### Crystals that contain phosphorus compared by formation energy and Young's modulus

These 15 crystals that contain phosphorus are listed with their formation energy and Young's modulus, which we calculated with PET-OMAD-S in UPET.

| crystal | structure | formation energy (eV/atom) | Young's modulus (GPa) |
|---|---|---|---|
| La4SbP3 | Pm-3m | −1.26 | 48 |
| La4P3Te | Pm-3m | −1.39 | 56 |
| Ga2In3As4P | Imm2 | −0.23 | 75 |
| GaIn2AsP2 | Cm | −0.24 | 81 |
| Ga7SbAs5P | R3m | −0.28 | 90 |
| Al3Ga2SbAs2P2 | Cm | −0.35 | 93 |
| Al2GaIn2P5 | Cm | −0.38 | 94 |
| Al4As3P | Amm2 | −0.46 | 95 |
| AlGa3InP5 | R3m | −0.37 | 102 |
| Al3Ga2As2P3 | Cm | −0.45 | 103 |
| CaGa2P2 | P6_3/mmc | −0.69 | 112 |
| In2Pt8P | P4/mmm | −0.43 | 164 |
| TaNb3Bi2P2 | Pmm2 | −0.28 | 166 |
| InBPN | R3m | −0.22 | 166 |
| Nb2As3P | Cm | −0.62 | 184 |

There is no clear pattern between Young's modulus and formation energy across these crystals. The Young's modulus spans from La4SbP3, at 48 GPa, to Nb2As3P, at 184 GPa.